This table gives the formation energy, density and mean nearest-neighbour distance of 7 crystals of space group P-62m. The values are results of calculations with PET-OMat-S in UPET. The mean atomic mass is not a result of the calculations. It follows directly from the formula.

```
crystal     formation energy (eV/atom)  mean atomic mass (u)  density (g/cm³)  mean nearest-neighbour distance (Å)
MnPdSi                           −0.38                    63            7.730                                 2.42
CuRhAs                           −0.16                    80            9.101                                 2.49
HfGaCo                           −0.55                   102           11.145                                 2.57
ZrHfAl2Au2                       −0.61                   120           10.672                                 2.70
Sc6GaTe2                         −0.72                    66            4.844                                 2.89
K5AgSe3                          −0.86                    60            2.638                                 3.01
Cs5AgSe3                         −0.89                   112            3.872                                 3.20
```

Of all entries, HfGaCo has the highest density (11.145 g/cm³). At the other end stands K5AgSe3, with 2.638 g/cm³. On the whole, the formation energy is higher where the density is higher. This is a tendency, not a law. HfGaCo is an exception. Its density is higher than that of CuRhAs (11.145 g/cm³ against 9.101 g/cm³). Yet its formation energy, −0.55 eV/atom, is lower than that of CuRhAs, −0.16 eV/atom. ZrHfAl2Au2 and MnPdSi also run against the tendency. With 10.672 g/cm³, the density of ZrHfAl2Au2 is higher than the 7.730 g/cm³ of MnPdSi. The formation energy of ZrHfAl2Au2, at −0.61 eV/atom, is lower than that of MnPdSi, at −0.38 eV/atom.